For 12 crystals that contain magnesium I computed the Young's modulus and longitudinal speed of sound with PET-MAD-S 1.6. The calculations were carried out in UPET, and the table summarizes the results.

| crystal | Young's modulus (GPa) | longitudinal speed of sound (km/s) |
|---|---|---|
| MgSiO3 (R-3) | 327.9 | 9.982 |
| Mg4SiGe (P4/nmm) | 112.1 | 6.878 |
| Mg4Ag3Au (Im-3m) | 81.8 | 3.981 |
| Mg3Zn3Se2S4 (P3m1) | 63.8 | 5.194 |
| Mg2ZnCdS4 (I-42m) | 60.0 | 5.333 |
| MgSnAsP (R3m) | 55.8 | 4.527 |
| Mg10TlCd (C2) | 47.9 | 4.309 |
| Mg6TeSe3S2 (P3m1) | 46.8 | 4.841 |
| Mg2Cd2TeS3 (Pm) | 44.8 | 4.342 |
| Mg3CdHgSe5 (Imm2) | 44.1 | 3.827 |
| MgAlInTe2S2 (C2) | 44.0 | 3.756 |
| La4Mg3InAg8 (Pm-3m) | 9.8 | 2.991 |

On the whole, the Young's modulus rises with the longitudinal speed of sound: where the longitudinal speed of sound is higher, the Young's modulus is mostly higher too. I find a departure from this tendency in Mg6TeSe3S2 and Mg4Ag3Au. The longitudinal speed of sound is 4.841 km/s for Mg6TeSe3S2 and 3.981 km/s for Mg4Ag3Au, so it is higher for Mg6TeSe3S2, yet the Young's modulus of Mg6TeSe3S2, 46.8 GPa, is lower than the 81.8 GPa of Mg4Ag3Au. Of the crystals in the table, MgSiO3 has the highest Young's modulus, 327.9 GPa, and La4Mg3InAg8 has the lowest, 9.8 GPa.